Below are shear modulus, volume per atom, elastic constant C33 and density of states near the Fermi level of 14 crystals of space group P4/mmm. We calculated them with VASP 6.6.1 at the PBE level.

| crystal | shear modulus (GPa) | volume per atom (Å³) | C33 (GPa) | DOS within 0.2 eV of the Fermi level (states/eV per atom) |
|---|---|---|---|---|
| La2ZnAu | 21 | 26.9 | 70 | 0.94 |
| Y2ZnPt | 36 | 22.2 | 108 | 0.60 |
| Zr2CuOs | 58 | 17.6 | 195 | 0.81 |
| TiTaMo2 | 35 | 16.4 | 268 | 1.27 |
| ZrRuSi2 | 29 | 15.3 | 245 | 0.55 |
| Ba2ZrTaO6 | 90 | 14.6 | 307 | 0.20 |
| CuMo | 53 | 13.9 | 248 | 0.72 |
| TiTaCo2 | 72 | 13.5 | 308 | 0.87 |
| CoPt | 109 | 13.5 | 306 | 1.14 |
| Al5Ni2Cu3 | 56 | 12.9 | 161 | 0.22 |
| Al5Ni3Cu2 | 67 | 12.6 | 164 | 0.27 |
| ZrHfCN | 182 | 12.3 | 528 | 0.24 |
| TaNbB2 | 162 | 12.2 | 562 | 0.20 |
| ZnFeCo2 | 71 | 11.7 | 177 | 0.76 |

ZrHfCN has the highest shear modulus here (182 GPa). La2ZnAu has the lowest (21 GPa). Crystals with a higher shear modulus mostly have a higher elastic constant C33 as well. Al5Ni3Cu2 breaks the pattern when set beside TiTaMo2. Its shear modulus is higher (67 GPa against 35 GPa). Its elastic constant C33, however, is lower (164 GPa against 268 GPa).